Comparison of films with (001) faces by minimum direct gap and electron affinity

Here you will find 7 films with (001) faces with their minimum direct gap and electron affinity, each value calculated using PBE as implemented in PySCF. The crystal structures were relaxed beforehand with r2SCAN, a different method from the one used for the values here.

| crystal | crystal structure | film | minimum direct gap (eV) | electron affinity (eV) |
|---|---|---|---|---|
| BaO2(001) | I4/mmm | 3.4 Å | 2.81 | 1.7 |
| LiBr(001) | rock salt | 8.3 Å | 5.12 | 1.8 |
| BaSe(001) | rock salt | 6.7 Å | 2.24 | 1.9 |
| SrTe(001) | rock salt | 13.4 Å | 2.07 | 2.0 |
| CsI3(001) | Pnma | 10.1 Å | 1.86 | 4.1 |
| InAs(001) | Pa-3 | 11.3 Å | 0.39 | 4.3 |
| SnS2(001) | Fd-3m | 10.5 Å | 0.90 | 5.0 |

Of all entries, LiBr(001) has the largest minimum direct gap (5.12 eV) and InAs(001) has the smallest minimum direct gap (0.39 eV). There is a general tendency for a larger minimum direct gap to go with a smaller electron affinity. Do not expect it to hold for every pair. There are exceptions, LiBr(001) among them. Its minimum direct gap (5.12 eV) is larger than that of BaO2(001) (2.81 eV), while its electron affinity (1.8 eV) is larger than that of BaO2(001) (1.7 eV).